So far, 9 crystals of space group I4/mmm that contain platinum have been calculated with PBEsol in VASP, and their basal-plane product of resistivity and mean free path and lattice parameter a are listed in the table.

| crystal | basal-plane product of resistivity and mean free path (×10⁻¹⁶ Ω m²) | a (Å) |
|---|---|---|
| CuPt2 | 5.042 | 2.72 |
| AgPt2 | 5.588 | 2.75 |
| Cu3Pt | 10.198 | 3.71 |
| PdPt2 | 4.016 | 2.76 |
| AuPt2 | 5.881 | 2.80 |
| AgPt3 | 6.571 | 3.94 |
| Ag3Pt | 11.700 | 4.04 |
| Ti2AlPt | 5.674 | 3.83 |
| CoNiPt2 | 5.184 | 3.78 |

With some exceptions, the crystals whose basal-plane product of resistivity and mean free path is larger also show a larger lattice parameter a. The trend does not hold for Cu3Pt and Ti2AlPt. Although Cu3Pt has the larger basal-plane product of resistivity and mean free path (10.198 ×10⁻¹⁶ Ω m² against 5.674 ×10⁻¹⁶ Ω m²), its lattice parameter a is smaller: 3.71 Å against 3.83 Å. For AgPt2 and Ti2AlPt, the basal-plane product of resistivity and mean free path is about the same (5.588 ×10⁻¹⁶ Ω m², 5.674 ×10⁻¹⁶ Ω m²), while the lattice parameter a differs clearly (2.75 Å, 3.83 Å).